# Calculated elastic constant C13, longitudinal speed of sound and shear modulus for crystals of four elements

Below, the table shows the elastic constant C13, longitudinal speed of sound and shear modulus of 8 crystals of four elements, as we calculate them with CHGNet 0.3.0 in the chgnet package. These calculations cannot tell whether every crystal here can actually be made. Some exist only on paper.

| crystal | C13 (GPa) | longitudinal speed of sound (km/s) | shear modulus (GPa) |
|---|---|---|---|
| Ti3GeS4O (P-6m2) | 22.8 | 5.29 | 22.3 |
| K2La2V3O10 (I4/mmm) | 50.1 | 4.67 | 27.7 |
| CuSnPF (P4/mmm) | 51.0 | 4.12 | 14.4 |
| MgCd2CoO4 (R3m) | 67.3 | 4.70 | 22.2 |
| Ti2MnSnO6 (R3) | 72.3 | 5.71 | 40.1 |
| Sr2MnSnO6 (P4/mmm) | 76.4 | 6.03 | 63.3 |
| Sr3HfVO7 (I4mm) | 77.5 | 5.87 | 58.7 |
| Sr3HfSn2O9 (P4/mmm) | 94.5 | 6.25 | 72.1 |

As a rule, the table shows a higher shear modulus for crystals whose longitudinal speed of sound is higher. The trend breaks for Ti3GeS4O and K2La2V3O10. Although the longitudinal speed of sound of Ti3GeS4O is higher (5.29 km/s, compared with 4.67 km/s for K2La2V3O10), the shear modulus of Ti3GeS4O is lower (22.3 GPa, compared with 27.7 GPa). The mean longitudinal speed of sound is 6.05 km/s for the 3 crystals that contain strontium, compared with 4.90 km/s for the rest of the table.